The table below lists the ionisation energy, mean nearest-neighbour distance and surface energy of 11 films that contain selenium, all calculated with PBEsol in VASP 6.6.1.

```
crystal           crystal structure    film  ionisation energy (eV)  mean nearest-neighbour distance (Å)  surface energy (J/m²)
HgSe(11-20)                wurtzite   6.5 Å                   5.532                               2.6032                   0.18
Hg2TeSe(11-20)                  R3m   9.0 Å                   5.071                               2.6503                   0.15
MgCdSe2(110)                 Pmn2_1   7.6 Å                   5.571                               2.4788                   0.74
ZnBeCdSe3(11-20)               P3m1   5.9 Å                   5.813                               2.3289                   0.35
Zn4CdSe4S(100)                 Imm2   6.0 Å                   5.725                               2.3734                   0.44
SnSe(001)                 rock salt  14.9 Å                   4.057                               2.8432                   0.25
Cd5Te4Se(11-20)                 R3m   6.8 Å                   5.322                               2.7193                   0.29
Mg2SeS(010)                    Pmmn  16.0 Å                   5.014                               2.5997                   0.44
MgZn3CdSe5(100)                Imm2   8.2 Å                   5.740                               2.4391                   0.40
Sn3Te2Se(10-10)               P-3m1  15.1 Å                   4.278                               2.9427                   0.40
InAgSe2(11-20)                 P3m1   8.6 Å                   5.535                               2.5538                   0.18
```

Of all entries, Sn3Te2Se(10-10) shows the largest mean nearest-neighbour distance (2.9427 Å). At the other end stands ZnBeCdSe3(11-20), with 2.3289 Å. The ionisation energies and mean nearest-neighbour distances broadly run against each other: where the ionisation energy is higher, the mean nearest-neighbour distance is mostly smaller. The trend does not hold for Cd5Te4Se(11-20) and Mg2SeS(010). Although the ionisation energy of Cd5Te4Se(11-20) is higher (5.322 eV compared with 5.014 eV), its mean nearest-neighbour distance of 2.7193 Å is larger than the 2.5997 Å of Mg2SeS(010).